**Crystals of three elements: elastic constant C33, elastic constant C11, elastic constant C12 and mean nearest-neighbour distance**

Below are the elastic constant C33, elastic constant C11, elastic constant C12 and mean nearest-neighbour distance of 12 crystals of three elements. The calculations used EAM as implemented in LAMMPS 22 Jul 2025.

```
crystal    structure  C33 (GPa)  C11 (GPa)  C12 (GPa)  mean nearest-neighbour distance (Å)
Al5CoNi4        P4/m      207.6     279.04      89.94                                2.441
Fe6CoPt       P4/mmm      257.1     363.38      96.62                                2.455
Fe5Co4Ni      P4/mmm      203.0     203.11     160.08                                2.455
CoNiCu          I4mm      207.5     278.82      64.73                                2.493
CoNi2Cu2        R-3m      272.1     266.78     101.36                                2.503
FeCoPd          I4mm      159.3     257.88     112.93                                2.531
Fe6CoPt5      P4/mmm      179.7     256.11     175.74                                2.569
CoCu5Ag2        P3m1      212.8     154.15     110.12                                2.581
Al2Co2Cu        R-3m      170.9     139.41      62.36                                2.582
Co2PdPt       P4/mmm      242.4     318.27     136.63                                2.614
Al3Cu3Ag         R3m      131.3     148.12      80.71                                2.657
Fe2Pd3Pt3       P4mm      287.4     291.07     202.74                                2.679
```

The mean nearest-neighbour distance is largest for Fe2Pd3Pt3, at 2.679 Å, and smallest for Al5CoNi4, at 2.441 Å. The elastic constant C11 does not follow the mean nearest-neighbour distance in any clear way here.